The densities of states near the Fermi level of crystals of four elements

Using FLEUR and WC+SOC, I worked out the densities of states near the Fermi level of 6 crystals of four elements. The results are gathered in the table. The atomic positions and cells had been relaxed with PBE before I ran these calculations. Unlike the other values, the mean atomic mass comes straight from the chemical formula.

```
crystal              mean atomic mass (u)  DOS within 0.2 eV of the Fermi level (states/eV per atom)
La2TlCdAg4 (P4/mmm)                128.26                                                      0.695
La2MgCdAg4 (P4/mmm)                105.75                                                      0.957
ZrNb4C2N3 (R-3m)                    52.89                                                      0.424
TiTaAl5Co (P4/mmm)                  52.83                                                      0.618
TiNbAl5Co (P4/mmm)                  41.83                                                      0.674
TiAl5CoMo (P4/mmm)                  42.21                                                      0.736
```

If I sort the table by density of states near the Fermi level, La2MgCdAg4 comes out on top at 0.957 states/eV per atom and ZrNb4C2N3 at the bottom at 0.424 states/eV per atom. There is no obvious pattern connecting the density of states near the Fermi level with the mean atomic mass in this set.